A look at longitudinal speed of sound, elastic constant C44 and mean nearest-neighbour distance in crystals of space group I-4m2

None of the numbers below were measured. The longitudinal speed of sound, elastic constant C44 and mean nearest-neighbour distance of these 14 crystals of space group I-4m2 were calculated with Stillinger-Weber in LAMMPS.

```
crystal,longitudinal speed of sound (km/s),C44 (GPa),mean nearest-neighbour distance (Å)
Zn4CdS5,5.1,25.31,2.37
ZnHg4S5,3.8,21.62,2.48
Cd5Se2S3,4.5,41.67,2.56
Hg3Te2S,3.0,20.20,2.68
Zn3Te2S,4.7,32.09,2.52
Cd2HgTe3,3.2,21.31,2.80
Cd4HgS5,4.6,42.44,2.53
Zn3Te2Se,4.3,31.37,2.56
ZnCd2Se2S,4.4,34.86,2.50
CdHg4Te5,2.9,18.58,2.80
Zn5Te2SeS2,5.1,36.25,2.47
Zn5Te3Se2,4.4,33.50,2.54
Zn3Hg2Te5,3.3,19.32,2.69
Zn2HgS3,4.4,20.86,2.38
```

A larger mean nearest-neighbour distance mostly comes with a lower longitudinal speed of sound. The trend does not hold for Cd5Se2S3 and ZnHg4S5. With 2.56 Å against 2.48 Å, Cd5Se2S3 is the one whose mean nearest-neighbour distance is larger, but its longitudinal speed of sound is higher (4.5 km/s against 3.8 km/s). The comparison of Zn3Te2S with Zn2HgS3 also goes against the trend. The mean nearest-neighbour distance of Zn3Te2S is larger (2.52 Å versus 2.38 Å), while its longitudinal speed of sound (4.7 km/s) is higher than that of Zn2HgS3 (4.4 km/s). Take ZnHg4S5 and Zn5Te2SeS2. Their mean nearest-neighbour distances are almost equal, at 2.48 Å and 2.47 Å, while their longitudinal speeds of sound, at 3.8 km/s and 5.1 km/s, are clearly different.